# Computed band gaps of crystals of three elements

In this experiment 12 crystals of three elements were calculated with HSE06+SOC in the unnamed code, and their band gaps are set out below. Unlike the other quantities, the mean atomic mass requires no calculation beyond the formula.

```
crystal	structure	mean atomic mass (u)	band gap (eV)
RbZnF3	cubic perovskite	41.6	6.31
NH4Br	P-43m	16.3	5.37
LaAlO3	cubic perovskite	42.8	4.81
BaZrO3	cubic perovskite	55.3	4.69
CsCdCl3	cubic perovskite	70.3	3.18
CsPbF3	cubic perovskite	79.4	2.52
LiInTe2	chalcopyrite	94.2	2.08
Na3SbSe4	I-43m	63.3	2.08
CdIn2Se4	I-4	94.0	1.66
CsPbCl3	cubic perovskite	89.3	1.31
CsPbI3	cubic perovskite	144.2	0.44
CsSnI3	P4/mbm	126.5	0.23
```

The band gap and the mean atomic mass broadly run against each other: crystals whose band gap is larger mostly have a lower mean atomic mass. The tendency fails for LiInTe2 relative to CsPbCl3: the band gap is larger for LiInTe2 (2.08 eV, as against 1.31 eV), whereas the mean atomic mass is higher (94.2 u, as against 89.3 u).

The band gap ranges from 0.23 eV for CsSnI3 to 6.31 eV for RbZnF3. The 5 crystals that contain caesium have a mean band gap of 1.54 eV, the remainder one of 3.86 eV.